Calculated substitution energy and maximum gap near the Fermi level for tin-doped crystals

For 12 tin-doped crystals, PBEsol calculations in Quantum ESPRESSO yield the substitution energy and maximum gap near the Fermi level shown in the table.

| crystal | crystal structure | defect | substitution energy (eV) | max. gap near the Fermi level (eV) |
|---|---|---|---|---|
| Al3GaO6 | R3 | Sn-doped, cell of 40 atoms | 6.574 | 3.401 |
| C | Ia-3 | Sn-doped, cell of 32 atoms | 10.253 | 1.535 |
| Sc2AlInN4 | P2/m | Sn-doped, cell of 32 atoms | 3.554 | 1.514 |
| AlGa2P3 | P3m1 | Sn-doped, cell of 24 atoms | 1.672 | 1.241 |
| ScAlN2 | R-3m | Sn-doped, cell of 28 atoms | 4.037 | 0.951 |
| LiAlS2 | P3m1 | Sn-doped, cell of 36 atoms | 2.171 | 0.865 |
| Sc5InN6 | P2/m | Sn-doped, cell of 24 atoms | 5.053 | 0.863 |
| ScAlGaN3 | I4mm | Sn-doped, −2% biaxial strain in the (001) plane, cell of 30 atoms | 4.214 | 0.838 |
| Ga2AsP | R3m | Sn-doped, cell of 32 atoms | 1.570 | 0.700 |
| Ga4In2AsP5 | Cm | Sn-doped, cell of 24 atoms | 0.903 | 0.607 |
| GaIn2P3 | P3m1 | Sn-doped, cell of 24 atoms | 0.914 | 0.515 |
| Al3SbAs2 | Imm2 | Sn-doped, cell of 30 atoms | 1.216 | 0.441 |

- At 10.253 eV, the substitution energy of Sn-doped C is the highest in the set. Sn-doped Ga4In2AsP5 has the lowest, 0.903 eV.
- A larger maximum gap near the Fermi level usually goes with a higher substitution energy in this set.
- Compare Sn-doped AlGa2P3 and Sn-doped ScAlGaN3. The maximum gap near the Fermi level of Sn-doped AlGa2P3 is larger, 1.241 eV against 0.838 eV, yet its substitution energy of 1.672 eV is lower than the 4.214 eV of Sn-doped ScAlGaN3.
- The mean substitution energy is 1.265 eV over the 4 crystals that contain phosphorus and 4.634 eV over the others.
- With a maximum gap near the Fermi level of 1.535 eV for Sn-doped C and 1.514 eV for Sn-doped Sc2AlInN4, the two match closely, yet their substitution energies differ clearly: 10.253 eV against 3.554 eV.

The defects carry no charge. Their energies assume that atoms are exchanged with the pure elements.